### Crystals of space group R3m and their calculated mean nearest-neighbour distance, density, Fermi velocity and density of states near the Fermi level

The mean nearest-neighbour distance, density, Fermi velocity and density of states near the Fermi level given here for 9 crystals of space group R3m were obtained by calculation, with PBE as the method and VASP as the code.

| crystal | mean nearest-neighbour distance (Å) | density (g/cm³) | mean Fermi velocity (×10⁵ m/s) | DOS within 0.2 eV of the Fermi level (states/eV per atom) |
|---|---|---|---|---|
| Hg2SbCl | 2.8183 | 6.4 | 3.33 | 0.188 |
| HfTiBN | 2.2403 | 8.9 | 4.18 | 0.223 |
| CdPtAs2 | 2.4661 | 7.5 | 5.89 | 0.536 |
| VWCO | 2.0740 | 10.3 | 4.02 | 0.492 |
| NbVCN | 2.1183 | 7.0 | 4.47 | 0.435 |
| InAuTe2 | 2.7878 | 6.8 | 3.98 | 0.241 |
| CuSbSe2 | 2.5340 | 5.3 | 3.41 | 0.415 |
| TiMoN | 2.0883 | 7.1 | 3.65 | 0.566 |
| Al2CoCu | 2.4992 | 5.4 | 3.19 | 0.748 |

Looking at the density column, VWCO stands at the top with 10.3 g/cm³, whereas CuSbSe2, at 5.3 g/cm³, has the lowest density of the table. The two properties tend to move in opposite directions: where the density is higher, the mean nearest-neighbour distance is usually smaller. The comparison between Hg2SbCl and CuSbSe2 departs from this pattern, since Hg2SbCl has the higher density, 6.4 g/cm³ against 5.3 g/cm³, while its mean nearest-neighbour distance is larger, 2.8183 Å against 2.5340 Å. Another case that does not follow the tendency involves HfTiBN and TiMoN. The density of HfTiBN is higher (8.9 g/cm³ against 7.1 g/cm³), but its mean nearest-neighbour distance of 2.2403 Å is larger than that of TiMoN, which is 2.0883 Å.